**Survey of volume per atom and formation energy across crystals that contain tantalum**

For 17 crystals that contain tantalum, the volume per atom and formation energy were calculated with PBE using VASP 6.6.1, and the results are collected in the table below. Mean atomic masses are included for reference. They are fixed by the composition and do not come from the calculations.

| crystal | mean atomic mass (u) | volume per atom (Å³) | formation energy (eV/atom) |
|---|---|---|---|
| TaVFe2O8 (Amm2) | 39 | 12.95 | −1.918 |
| TaBO4 (I4_1/amd) | 43 | 9.08 | −2.694 |
| LiTaS3 (R3c) | 57 | 19.34 | −0.965 |
| Zr4Ti3TaSi8 (Pm) | 57 | 16.39 | −0.797 |
| TiTaCN (P4/mmm) | 64 | 10.47 | −1.073 |
| LaTaO4 (P2_1/c) | 64 | 13.95 | −3.266 |
| TaNb2C3 (I4/mmm) | 67 | 11.26 | −0.633 |
| Ta2MoSi6 (C222) | 70 | 14.31 | −0.455 |
| Ta6NbMn6C8 (P6/m) | 76 | 11.31 | 0.014 |
| TaNbSiC (P4/mmm) | 78 | 14.20 | 0.056 |
| Ta3Nb3P4N2 (C2) | 81 | 14.36 | −0.787 |
| SrLi2Ta2Se7 (I4/mmm) | 85 | 23.80 | −0.889 |
| TiTa3Si4 (Pm-3m) | 88 | 16.96 | −0.157 |
| Ta2NbP3 (P-6) | 91 | 18.06 | −0.404 |
| TaNb3Sb4 (Pmm2) | 118 | 21.43 | −0.115 |
| TaReB (Fmmm) | 126 | 12.60 | −0.379 |
| TaMo (Cmmm) | 138 | 16.90 | −0.096 |

As a rule, though not without exceptions, the crystals with a higher formation energy are also those with a higher mean atomic mass. One departure from the trend involves Ta6NbMn6C8 and Ta2NbP3. The formation energy is 0.014 eV/atom for Ta6NbMn6C8 and −0.404 eV/atom for Ta2NbP3, whereas the mean atomic mass is 76 u and 91 u respectively, so the mean atomic mass of Ta6NbMn6C8 is lower despite its higher formation energy. In the same way, although the formation energy of TaNbSiC (0.056 eV/atom) is higher than that of TaReB (−0.379 eV/atom), the mean atomic mass of TaNbSiC (78 u) is lower than that of TaReB (126 u). The 3 crystals that contain oxygen have a mean formation energy of −2.626 eV/atom, against −0.477 eV/atom for the rest. At 0.056 eV/atom, the formation energy of TaNbSiC exceeds that of every other entry, and at −3.266 eV/atom, the formation energy of LaTaO4 is below all the rest.

With PBE, calculated volumes are generally slightly too large, and densities correspondingly slightly too low.